### Crystals that contain titanium compared by band gap and effective electron mass

The table lists the band gap and effective electron mass of 8 crystals that contain titanium, calculated with PBE in the unnamed code.

| crystal | structure | band gap (eV) | electron mass (mₑ) |
|---|---|---|---|
| HfTiGe2O6 | P4/mmm | 1.1 | 0.3 |
| KScTi2O6 | Fm-3m | 1.2 | 0.6 |
| Ti2Sn3O10 | P4_2/mnm | 1.7 | 0.9 |
| NaSrLaTi4PbO12 | P-42m | 1.7 | 0.7 |
| PbTiO3 | I4/m | 2.4 | 1.1 |
| KLuTi2O6 | Amm2 | 2.5 | 1.8 |
| ZrTiO4 | P4/nbm | 2.9 | 3.2 |
| TiO2 | P3_121 | 3.4 | 1.2 |

Crystals with a larger band gap mostly have a larger effective electron mass. The tendency does not hold for TiO2 against KLuTi2O6. With a band gap of 3.4 eV against 2.5 eV, TiO2 still has an effective electron mass of 1.2 mₑ, which is smaller than the 1.8 mₑ of KLuTi2O6. Of these, ZrTiO4 has the largest effective electron mass (3.2 mₑ) and HfTiGe2O6 the smallest effective electron mass (0.3 mₑ).